Formation energy and volume per atom of crystals that contain tin: Calculated Values

Calculated with PBEsol in CP2K, the formation energy and volume per atom of 8 crystals that contain tin are collected in the table below.

| crystal | formation energy (eV/atom) | volume per atom (Å³) |
|---|---|---|
| SnPb3 (Cu3Au type) | -0.017 | 30.83 |
| CsRb3Au7Sn2 (R3m) | -0.251 | 30.73 |
| Si3Sn5 (P-43m) | 0.161 | 30.12 |
| Si3Ge4Sn (P-43m) | 0.068 | 23.62 |
| AuPdSn2 (P3m1) | -0.298 | 21.82 |
| NiAu3Sn4 (P2/m) | -0.156 | 21.66 |
| Si4Ge2Sn3C5 (Cm) | 0.431 | 15.69 |
| Hf3SnO8 (P2) | -3.135 | 11.99 |

The formation energy ranges from -3.135 eV/atom for Hf3SnO8 to 0.431 eV/atom for Si4Ge2Sn3C5. No clear link between the volume per atom and the formation energy appears in these data. A mean formation energy of 0.220 eV/atom holds for the 3 crystals that contain silicon. The remaining ones average -0.771 eV/atom.